Survey of crystals that contain gadolinium with respect to formation energy and net spin moment per atom

For 11 crystals that contain gadolinium, the formation energy and net spin moment per atom were calculated with PBE+U using VASP. The results are collected in the following table. The column for mean atomic mass is computed from the formula of each crystal and is independent of the method used.

| crystal | mean atomic mass (u) | formation energy (eV/atom) | net moment per atom (μB) |
|---|---|---|---|
| GdAl4Co (Pmma) | 54 | -0.51 | 1.19 |
| Sr3GdRhO6 (R-3c) | 56 | -2.90 | 0.64 |
| GdV2Fe10 (Immm) | 63 | -0.06 | 0.75 |
| Gd4Ni13C4 (Cmmm) | 69 | -0.30 | 1.33 |
| Gd3Co3C (Fd-3m) | 94 | -0.07 | 2.65 |
| Gd2Cu4Au2As5 (I4/mmm) | 103 | -0.36 | 1.09 |
| Gd3Pd20As6 (Fm-3m) | 105 | -0.60 | 0.74 |
| Sr2GdAu5S6 (C2/m) | 108 | -1.07 | 0.50 |
| Gd2AuAsP2 (Pnma) | 108 | -0.96 | 0.00 |
| Gd2In8Co (P4/mmm) | 117 | -0.31 | 0.00 |
| GdGa2Au2 (P4/nmm) | 138 | -0.61 | 0.00 |

In general, the net spin moment per atom is smaller where the mean atomic mass is higher, with some exceptions. The tendency does not hold for Gd3Co3C and Sr3GdRhO6: with 94 u the mean atomic mass of Gd3Co3C is higher than the 56 u of Sr3GdRhO6, while the net spin moment per atom of Gd3Co3C, 2.65 μB, is larger than that of Sr3GdRhO6, 0.64 μB.